Below are 7 films with (010) faces that contain oxygen with their mean nearest-neighbour distance and surface energy. All values are calculated: CHGNet 0.3.0+D3(BJ), run in the chgnet package.

```
crystal,crystal structure,film,mean nearest-neighbour distance (Å),surface energy (J/m²)
HfO2(010),Pca2_1,15.0 Å,2.06,1.89
TaNbO5(010),P2_1/m,7.7 Å,1.88,0.70
ZrHfO4(010),P2_1/m,5.4 Å,2.06,1.65
SiGeO4(010),Cmmm,12.4 Å,1.80,1.15
MgZn2CdO4(010),Amm2,4.0 Å,1.97,2.18
GeSnO4(010),Cmmm,6.6 Å,1.92,1.06
Cd2SnO4(010),Pbam,5.0 Å,2.11,0.95
```

Of all entries, MgZn2CdO4(010) has the highest surface energy (2.18 J/m²) and TaNbO5(010) the lowest (0.70 J/m²). The surface energy does not track the mean nearest-neighbour distance here, as far as I can see.